Below are 10 films with (010) faces that contain oxygen. For each one the ionisation energy, band gap and mean nearest-neighbour distance were calculated with PBEsol, using VASP.

```
crystal          crystal structure                    film  ionisation energy (eV)  band gap (eV)  mean nearest-neighbour distance (Å)
HfGeO4(010)                 P2_1/m                   7.8 Å                   7.361           3.97                               1.8115
Li3AlGa2O6(010)               C2/m                  13.0 Å                   5.786           2.77                               1.9494
Pb3Se2C3O7(010)                  –  8 Å, Se at the surface                   5.130           1.73                               1.5990
Mg2SiO4(010)                  Pbam                   8.8 Å                   5.926           3.62                               1.8391
SrSnO2(010)                 P2_1/m                   4.4 Å                   4.462           2.11                               2.1353
NbNO(010)                   P2_1/c                   7.5 Å                   3.138           0.87                               1.9499
SiGeO4(010)                     Pc                   7.1 Å                   7.964           3.01                               1.6279
Na2SO4(010)                   Fddd                  12.2 Å                   6.424           4.44                               1.7225
Si2As2O(010)                Cmc2_1                  12.6 Å                   5.040           0.51                               1.9311
ZrHfO4(010)                 P2_1/c                   9.7 Å                   7.673           4.06                               1.9986
```

The ionisation energy and the band gap mostly rise together. A crystal with a higher ionisation energy usually has a larger band gap. Not every pair follows the trend. Take SiGeO4(010) and Na2SO4(010), with an ionisation energy of 7.964 eV and 6.424 eV. The band gap values are 3.01 eV and 4.44 eV. So the band gap of SiGeO4(010) is smaller, against the trend. SiGeO4(010) has the highest ionisation energy in the table, 7.964 eV. The lowest ionisation energy belongs to NbNO(010), with 3.138 eV.